I ran PBE+D3(BJ) calculations in CP2K for 16 films that contain nitrogen, and the table gives the resulting band gap and electron affinity. The crystal structures had been relaxed with PBE before these calculations.

```
crystal	crystal structure	film	band gap (eV)	electron affinity (eV)
CsCSN(100)	–	8 Å, S at the surface	4.0	1.36
MgSiN2(010)	Pna2_1	9.7 Å	2.9	2.69
AlGaPN(11-20)	R3m	3.5 Å	2.5	3.40
AlBN2(11-20)	–	9 Å, N at the surface	2.5	2.55
Al5P4N(100)	Imm2	3.7 Å	2.2	3.83
Al3PN2(110)	Cmc2_1	5.0 Å	2.0	4.03
Al3B3PN5(11-20)	–	9 Å, P at the surface	1.7	3.59
Al2GaAsN2(100)	P2_1	5.2 Å	1.6	3.92
GaN(110)	zinc blende	6.4 Å	1.5	4.23
Al3B3AsN5(11-20)	–	9 Å, As at the surface	1.5	3.55
Si3N4(0001)	P6_3/m	4.4 Å	1.4	4.68
ZnGeN2(100)	Pna2_1	8.3 Å	1.1	4.44
Sr2NF(11-20)	R-3m	7.6 Å	0.6	1.58
GaInN2(100)	Pmn2_1	5.1 Å	0.6	4.77
Ga2AsN(11-20)	P3m1	5.4 Å	0.5	4.58
ZnSnN2(100)	Pca2_1	5.9 Å	0.5	4.65
```

The electron affinity and the band gap tended to move in opposite directions: where the electron affinity was larger, the band gap was mostly smaller. This did not hold for Al3PN2(110) compared with Sr2NF(11-20). With a larger electron affinity of 4.03 eV against 1.58 eV, Al3PN2(110) still had a larger band gap, 2.0 eV against 0.6 eV.